**Table of effective electron mass and band gap for crystals that contain niobium**

We calculate the effective electron mass and band gap of 6 crystals that contain niobium with PBEsol in SIESTA, and the table below gives the results. We add the mean atomic mass from the formula. It is not a result of the calculations.

```
crystal,structure,electron mass (mₑ),band gap (eV),mean atomic mass (u)
Nb2GaInO8,P2,1.2,3.030,42
Cs3NbO8,I-42m,1.7,2.749,52
KLiNb2O6,R3,1.1,2.550,33
TaNbO5,Pmn2_1,0.5,1.847,51
Li16Nb2P8O,R-3,0.8,1.774,21
Na2Li2ScNbN4,Pm,0.4,0.889,25
```

The band gap ranges from 0.889 eV for Na2Li2ScNbN4 to 3.030 eV for Nb2GaInO8. As a tendency, the table pairs a larger band gap with a larger effective electron mass. Nb2GaInO8 and Cs3NbO8 go against this tendency. The band gap of Nb2GaInO8 is larger (3.030 eV against 2.749 eV), yet its effective electron mass is smaller (1.2 mₑ against 1.7 mₑ).